Below are the minimum direct gaps of 12 crystals of space group Cm that contain nitrogen. We calculated them with PBEsol, using GPAW 26.7.0. The structures were relaxed beforehand with PBE. The mean atomic mass is not a calculated result. It follows directly from the formula.

\begin{tabular}{lrr}
\hline
crystal & mean atomic mass (u) & minimum direct gap (eV) \\
\hline
AlGa2In3N6 & 49.6 & 0.528 \\
YGa3N4 & 44.3 & 1.540 \\
ScAl2In3N6 & 44.0 & 1.146 \\
InAlN2 & 42.5 & 1.064 \\
AlGa5N6 & 38.3 & 2.103 \\
ScGaN2 & 35.7 & 2.778 \\
Al3Ga2InN6 & 34.9 & 1.953 \\
Al3Ga5N8 & 33.9 & 2.483 \\
YAl2N3 & 30.8 & 2.635 \\
SiGeN2O & 28.9 & 3.382 \\
Al2GaN3 & 27.6 & 3.119 \\
GaAl3N4 & 25.8 & 3.334 \\
\hline
\end{tabular}

SiGeN2O has the largest minimum direct gap in the table, at 3.382 eV. AlGa2In3N6 has the smallest minimum direct gap, at 0.528 eV. Here minimum direct gap and mean atomic mass mostly move in opposite directions. A larger minimum direct gap usually comes with a lower mean atomic mass. Compare YGa3N4 and InAlN2. YGa3N4 has the larger minimum direct gap, 1.540 eV against 1.064 eV. But its mean atomic mass, 44.3 u, is higher than the 42.5 u of InAlN2. The same happens with ScGaN2 and Al3Ga5N8. Of the two, ScGaN2 has the larger minimum direct gap: 2.778 eV as against 2.483 eV. But the mean atomic mass of ScGaN2 is higher than that of Al3Ga5N8, at 35.7 u as against 33.9 u. Take the averages. The 4 crystals that contain indium come to 1.173 eV in minimum direct gap, and the rest to 2.672 eV.